### Volume per atom and effective electron mass for a set of crystals of space group Pm

For 9 crystals of space group Pm we calculated the volume per atom and effective electron mass with PBEsol, using CP2K 2026.2, and collected the results in the table below.

| crystal | volume per atom (Å³) | electron mass (mₑ) |
|---|---|---|
| HfMoO5 | 12.7 | 0.96 |
| Hf2WMoO10 | 12.7 | 0.83 |
| ZrWO5 | 13.5 | 0.71 |
| Cs2AsPH4O8 | 15.3 | 0.68 |
| Hf2Si3GeN8 | 12.6 | 0.65 |
| HfSi4GeN8 | 11.8 | 0.55 |
| Hf2GeSnO8 | 11.2 | 0.43 |
| BaZn4Pb7S12 | 24.1 | 0.31 |
| Si2GeSn3N8 | 13.7 | 0.24 |

We see no clear connection between the effective electron mass and the volume per atom of these crystals. Of the crystals in the table, 5 contain hafnium. Their volume per atom averages 12.2 Å³, while the other crystals average 16.6 Å³. BaZn4Pb7S12 has the largest volume per atom in the table, at 24.1 Å³. The smallest volume per atom belongs to Hf2GeSnO8, at 11.2 Å³.